We calculate the band gaps of 10 crystals that contain arsenic with RPBE, using Elk, and collect the results in the table below. Before these calculations, we relax the crystal structures with PBEsol. We take the mean atomic mass directly from the formula, not from the calculations.

| crystal | mean atomic mass (u) | band gap (eV) |
|---|---|---|
| AlGa2As3 (P3m1) | 65.2 | 0.895 |
| K2Be2SbAs (P-6m2) | 48.8 | 0.595 |
| Al2GaSb2As (I-4m2) | 73.7 | 0.526 |
| K2Be2BiAs (P-6m2) | 63.4 | 0.324 |
| In2AsP (P-4m2) | 83.9 | 0.267 |
| MoAs (I4_1md) | 85.4 | 0.000 |
| Ga4Sb2AsP (P3m1) | 78.5 | 0.000 |
| In4Sb2AsP (P3m1) | 101.1 | 0.000 |
| NbAs (I4_1md) | 83.9 | 0.000 |
| GaInAsN (R3m) | 68.4 | 0.000 |

The table shows a tendency for the mean atomic mass to decrease as the band gap increases. A case that does not fit is the comparison of In2AsP (band gap 0.267 eV, mean atomic mass 83.9 u) with GaInAsN (band gap 0.000 eV, mean atomic mass 68.4 u), where the larger band gap is accompanied by a higher mean atomic mass. Band gaps from RPBE usually come out smaller than measured ones.